In this experiment the band gap, electron affinity and ionisation energy of 15 sheets that contain selenium were computed with PBE+D3, and CP2K was used for all runs. The table collects the results.

| crystal | form | band gap (eV) | electron affinity (eV) | ionisation energy (eV) |
|---|---|---|---|---|
| Al2SeS | single layer | 2.016 | 3.938 | 5.954 |
| GaSe | 4 layers | 0.936 | 4.215 | 5.152 |
| InSe | single layer | 1.501 | 4.455 | 5.957 |
| BiSbTe2Se | parallel, Te over Te | 0.585 | 4.547 | 5.132 |
| In2SeS | 2 layers | 1.099 | 4.636 | 5.736 |
| Sb4Se5S | single layer | 0.988 | 4.885 | 5.873 |
| Sb2Se3 | 2 layers | 0.314 | 4.980 | 5.294 |
| BiSbSe3 | single layer | 0.657 | 4.989 | 5.646 |
| Bi2Se3 | single layer | 0.901 | 5.064 | 5.965 |
| InBiSe3 | 2 layers | 0.575 | 5.113 | 5.688 |
| Bi2Se2S | single layer | 0.933 | 5.218 | 6.151 |
| SnSe2 | 3 layers | 0.638 | 5.387 | 6.026 |
| SnSeS | single layer | 0.913 | 5.512 | 6.434 |
| In2Se3 | single layer | 0.454 | 5.704 | 6.158 |
| GeSe2 | single layer | 0.000 | 6.000 | 6.098 |

The band gap spans from 0.000 eV for GeSe2 to 2.016 eV for Al2SeS. In most pairs of crystals, the one with the larger band gap has the smaller electron affinity. SnSeS and Sb2Se3 go against this tendency: SnSeS has the larger band gap (0.913 eV against 0.314 eV), yet its electron affinity is larger, 5.512 eV against 4.980 eV. Likewise, the band gap of Bi2Se2S is larger than that of BiSbTe2Se, with 0.933 eV against 0.585 eV, while the electron affinity of Bi2Se2S is larger, at 5.218 eV against 4.547 eV.